For 10 crystals that contain ruthenium we have calculated the density, volume per atom and density of states near the Fermi level with LDA, using GPAW, and the results are collected in the following table.

<table>
<tr><th>crystal</th><th>structure</th><th>density (g/cm³)</th><th>volume per atom (Å³)</th><th>DOS within 0.2 eV of the Fermi level (states/eV per atom)</th></tr>
<tr><td>Ba2TaRuO6</td><td>P4/mmm</td><td>8.497</td><td>12.76</td><td>0.391</td></tr>
<tr><td>Al3Ni2Ru</td><td>P-3m1</td><td>6.924</td><td>11.97</td><td>0.500</td></tr>
<tr><td>CoIrRuW</td><td>Pmmm</td><td>17.224</td><td>12.92</td><td>0.509</td></tr>
<tr><td>Ti2TaRu3</td><td>P4/mmm</td><td>11.289</td><td>14.22</td><td>0.527</td></tr>
<tr><td>ZrRu2MoN2</td><td>P4mm</td><td>9.476</td><td>12.19</td><td>0.759</td></tr>
<tr><td>Ru9Re</td><td>P-6m2</td><td>13.857</td><td>13.13</td><td>0.780</td></tr>
<tr><td>RuS2</td><td>P6_3/mmc</td><td>5.527</td><td>16.54</td><td>0.899</td></tr>
<tr><td>TaRu</td><td>P4/mmm</td><td>15.467</td><td>15.14</td><td>0.962</td></tr>
<tr><td>TaRu3</td><td>Cu3Au type</td><td>14.349</td><td>14.01</td><td>1.059</td></tr>
<tr><td>TaNbRu2</td><td>Heusler</td><td>13.082</td><td>15.11</td><td>1.513</td></tr>
</table>

- The table suggests that the volume per atom generally follows the density of states near the Fermi level: crystals whose density of states near the Fermi level is higher mostly have a volume per atom that is larger too.
- The tendency does not hold for ZrRu2MoN2 and CoIrRuW. With a higher density of states near the Fermi level (0.759 states/eV per atom against 0.509 states/eV per atom), ZrRu2MoN2 still has a smaller volume per atom (12.19 Å³ against 12.92 Å³).
- Another case of this kind is Ru9Re set beside Ti2TaRu3: the density of states near the Fermi level of Ru9Re is higher (0.780 states/eV per atom versus 0.527 states/eV per atom), whereas its volume per atom is smaller, 13.13 Å³ against 14.22 Å³ for Ti2TaRu3.
- The density of states near the Fermi level ranges from 0.391 states/eV per atom for Ba2TaRuO6 up to 1.513 states/eV per atom for TaNbRu2.

We should keep in mind that volumes from LDA tend to be slightly smaller than measured, which makes the densities slightly too high.